# Bulk modulus, Fermi velocity and elastic constant C11 of crystals of two elements

This covers 13 crystals of two elements. For each one the table gives bulk modulus, Fermi velocity and elastic constant C11, calculated with PBEsol in GPAW 26.7.0.

```
crystal,structure,bulk modulus (GPa),mean Fermi velocity (×10⁵ m/s),C11 (GPa)
LaIn,CsCl type,54.99,3.31,65.92
V2In,I4/mmm,147.24,3.37,245.80
YRh,CsCl type,121.55,4.89,165.25
NbRh3,Cu3Au type,280.40,5.28,440.80
MnSe,rock salt,59.75,5.74,141.98
WSe3,ReO3 type,84.14,5.99,189.70
Rh2Sb,antifluorite,179.09,6.99,263.52
Li3Au,Cu3Au type,36.26,7.03,49.72
LuAu,CsCl type,107.97,7.36,154.83
Al3Ir,Cu3Au type,165.85,9.36,248.11
Zn2Si,antifluorite,84.69,10.03,107.63
Ga2Pt,antifluorite,132.21,10.70,155.10
SiGe,I-4m2,81.74,13.22,163.92
```

Sorting by elastic constant C11 doesn't put the Fermi velocities in any clear order. SiGe has the highest Fermi velocity, at 13.22 ×10⁵ m/s. LaIn has the lowest, at 3.31 ×10⁵ m/s. A similar elastic constant C11 doesn't mean a similar Fermi velocity. YRh has 165.25 GPa and SiGe has 163.92 GPa, yet their Fermi velocities are 4.89 ×10⁵ m/s and 13.22 ×10⁵ m/s.